The table lists the formation energy and maximum atomic spin moment of 9 crystals of space group Pnma, which we calculate with PBE in VASP.

| crystal | formation energy (eV/atom) | max. spin moment of an atom (μB) |
|---|---|---|
| SrMnZnSb2 | -0.382 | 3.7 |
| SrMnNi2Au2 | -0.172 | 3.5 |
| VSiP3 | -0.217 | 1.7 |
| Ca4ScFe | 0.149 | 1.1 |
| LaNiSn | -0.634 | 0.0 |
| ScNiGe | -0.815 | 0.0 |
| HfCrSi | -0.589 | 0.0 |
| LuNiSn | -0.651 | 0.0 |
| TaCoSi | -0.722 | 0.0 |

With 0.149 eV/atom, Ca4ScFe tops the table in formation energy, and ScNiGe comes last with -0.815 eV/atom. In most cases, the crystal with the larger maximum atomic spin moment also has the higher formation energy. SrMnZnSb2 departs from this trend: its maximum atomic spin moment is larger than that of Ca4ScFe (3.7 μB against 1.1 μB), yet its formation energy is lower (-0.382 eV/atom against 0.149 eV/atom).